The table below lists the minimum direct gap and ionisation energy of 6 films that contain antimony, all calculated with MS2 in GPAW 26.7.0. The crystal structures had been relaxed with PBE before these calculations.

```
crystal	crystal structure	film	minimum direct gap (eV)	ionisation energy (eV)
Ga3SbAs2(100)	I-4m2	6.3 Å	0.593	4.88
In2SbAs(10-10)	–	8 Å, Sb at the surface	0.341	4.37
Ga2SbP(110)	Pmn2_1	10.7 Å	1.136	5.03
Ga3SbAsP(11-20)	P3m1	6.2 Å	0.537	5.19
AlGa2SbAs2(100)	I-4m2	4.2 Å	1.187	5.12
GaInSbAs(11-20)	P3m1	4.4 Å	1.620	5.35
```

Crystals with a higher ionisation energy mostly have a larger minimum direct gap as well. Ga3SbAsP(11-20) and Ga2SbP(110) go against this. Although Ga3SbAsP(11-20) has the higher ionisation energy of the two, 5.19 eV against 5.03 eV, its minimum direct gap is smaller, 0.537 eV against 1.136 eV.